We calculate the volume per atom and density of 9 crystals of space group P6/mmm with PBE in VASP, and the table below gives the results. We take the mean atomic mass from the formula, not from the calculations.

```
crystal  volume per atom (Å³)  mean atomic mass (u)  density (g/cm³)
RuB4                      8.9                    29              5.4
Ti3O4                    13.8                    30              3.6
MgGa2S5                  32.3                    41              2.1
ZnGa2O2                  17.6                    47              4.5
Mg3Se4                   51.6                    56              1.8
Ca4Zn3                   30.4                    51              2.8
MgZr2O2                  19.6                    48              4.0
Sc2SiS                   24.8                    38              2.5
Ga2Sb                    22.6                    87              6.4
```

The volume per atom ranges from 8.9 Å³ for RuB4 to 51.6 Å³ for Mg3Se4. Crystals with a higher density mostly have a smaller volume per atom. The tendency does not hold for Ga2Sb and Ti3O4. Although Ga2Sb has the higher density of the two, 6.4 g/cm³ against 3.6 g/cm³, its volume per atom of 22.6 Å³ is larger than the 13.8 Å³ of Ti3O4. Ga2Sb is denser than Ti3O4 despite its larger volume per atom. The reason is the mean atomic mass, which is 87 u for Ga2Sb and 30 u for Ti3O4. We split the table into the 3 crystals that contain magnesium and the others. The mean volume per atom is 34.5 Å³ for the first group and 19.7 Å³ for the second.